Values of minimum direct gap and density for crystals of three elements

Calculated minimum direct gap and density are given here for 10 crystals of three elements. The method is PBE+U, and the program is Quantum ESPRESSO.

```
crystal	minimum direct gap (eV)	density (g/cm³)
HfSiO4 (Cmmm)	1.893	7.18
HfTiO4 (I-4m2)	2.769	6.11
ZnHgS2 (P3m1)	0.356	5.84
SnSiO4 (Cmmm)	1.839	5.71
SrTiO3 (P4mm)	2.617	4.92
CdZnS2 (R3m)	1.290	4.34
CaTiO3 (cubic perovskite)	2.790	3.85
ZnBeS2 (R3m)	3.193	3.31
TiGe2O6 (C222)	4.033	2.93
Si2N2O (Cmc2_1)	4.931	2.73
```

At 7.18 g/cm³, HfSiO4 has the highest density in the table. At the other end stands Si2N2O, with 2.73 g/cm³. Crystals with a larger minimum direct gap mostly have a lower density. The rule has exceptions. The tendency fails for HfTiO4 and CdZnS2. The minimum direct gap is 2.769 eV for HfTiO4 and 1.290 eV for CdZnS2. The density is 6.11 g/cm³ for HfTiO4 and 4.34 g/cm³ for CdZnS2, so that of HfTiO4 is higher. The crystals HfTiO4 and CaTiO3 have nearly the same minimum direct gap, 2.769 eV and 2.790 eV. Their density differs clearly, with 6.11 g/cm³ for HfTiO4 and 3.85 g/cm³ for CaTiO3.